Every value in the table below is a calculated one: GPAW 26.7.0 was used with PBEsol+D3 to obtain the volume per atom and band gap of 8 crystals of three elements.

| crystal | volume per atom (Å³) | band gap (eV) |
|---|---|---|
| Ga2TeSe (P3m1) | 26.3 | 0.3 |
| CdPbP2 (I-42d) | 25.7 | 0.0 |
| SiGe6Pb (Amm2) | 24.3 | 0.0 |
| Ga2SbP (P-4m2) | 23.9 | 0.2 |
| Ca3SnO (Pm-3m) | 21.4 | 0.0 |
| AgGaS2 (I-42d) | 20.6 | 0.9 |
| AlGa3P4 (P-43m) | 20.3 | 1.5 |
| Cu3AsS4 (P-43m) | 17.6 | 0.0 |

There is no obvious tendency connecting band gap and volume per atom in this table, so one cannot be used to guess the other. The volume per atom is largest for Ga2TeSe (26.3 Å³) and smallest for Cu3AsS4 (17.6 Å³).